# Calculated density of states near the Fermi level and work function for films that contain niobium

We calculate the density of states near the Fermi level and work function of 6 films that contain niobium with PW91 in GPAW 26.7.0 and collect the values in the table below. Before these calculations, PBE relaxes the crystal structures.

| crystal | crystal structure | film | DOS within 0.2 eV of the Fermi level (states/eV per atom) | work function (eV) |
|---|---|---|---|---|
| TaNb2C3(001) | I4/mmm | 20.2 Å | 0.326 | 3.752 |
| NbN(11-20) | WC type | 5.9 Å | 0.618 | 4.048 |
| TaNbC2(11-20) | P-6m2 | 9.3 Å | 0.662 | 4.193 |
| NbMoAs2(010) | P2_1/m | 6.9 Å | 0.668 | 4.330 |
| NbV(010) | Cmmm | 18.6 Å | 1.503 | 4.524 |
| TaNbAsP(010) | Imm2 | 6.8 Å | 0.648 | 4.705 |

The work function ranges from 3.752 eV for TaNb2C3(001) to 4.705 eV for TaNbAsP(010). In most pairs of crystals, the one with the higher density of states near the Fermi level also has the larger work function. NbMoAs2(010) breaks the pattern relative to TaNbAsP(010). Its density of states near the Fermi level is higher (0.668 states/eV per atom against 0.648 states/eV per atom), and still its work function is smaller (4.330 eV against 4.705 eV).